**Computed minimum direct gaps for crystals that contain oxygen**

For 9 crystals that contain oxygen, the minimum direct gaps come from calculations with AM05 in ABINIT. The table collects them. All structures come from an earlier relaxation with r2SCAN. Unlike the other columns, the mean atomic mass was not calculated. It is taken from the formula. Some of these crystals exist only on paper. The calculations do not show whether all of them can be made.

```
crystal    structure  mean atomic mass (u)  minimum direct gap (eV)
Sr2HfTiO6       Amm2                 49.76                     3.09
Ba3HfTiO7       I4mm                 62.53                     2.02
SnO2        P4_2/nmc                 50.24                     1.19
ZrHfSnO6        P3m1                 53.82                     3.06
SnSiO4            P2                 35.13                     2.28
RbScTi2O6      I-42m                 32.22                     1.92
SrO2          I4/mmm                 39.87                     2.93
Nb2O5           C2/m                 37.97                     2.72
Zr2SiSnO8       Imm2                 38.10                     2.46
```

Across these crystals, the minimum direct gap says little about the mean atomic mass. Of all crystals in the table, Sr2HfTiO6 has the largest minimum direct gap and SnO2 the smallest.